Calculated lattice parameter a and density for crystals of space group I-4m2 that contain boron

For 7 crystals of space group I-4m2 that contain boron, lattice parameter a and density were computed at the SevenNet-l3i5 level with SevenNet 0.13.0, as listed below. The mean atomic mass is not a calculated result. It follows from the formula.

```
crystal	a (Å)	mean atomic mass (u)	density (g/cm³)
B7PN6	2.581	13.6	3.5
B7SbN6	2.606	20.1	4.6
Al2BSb3	4.122	71.7	4.6
Ga3B2N5	2.905	30.1	5.4
VCoB2	2.973	32.9	6.4
MnCoB2	2.953	33.9	7.0
FeCoB2	2.939	34.1	7.1
```

- The lattice parameter a ranges from 2.581 Å for B7PN6 to 4.122 Å for Al2BSb3.
- Where the lattice parameter a is larger, the mean atomic mass is usually higher too.
- The trend breaks for VCoB2 and FeCoB2. Although the lattice parameter a of VCoB2 is larger, at 2.973 Å against 2.939 Å, its mean atomic mass of 32.9 u is lower than the 34.1 u of FeCoB2.
- Mean lattice parameter a: 2.697 Å for the 3 entries that contain nitrogen, 3.247 Å for the rest.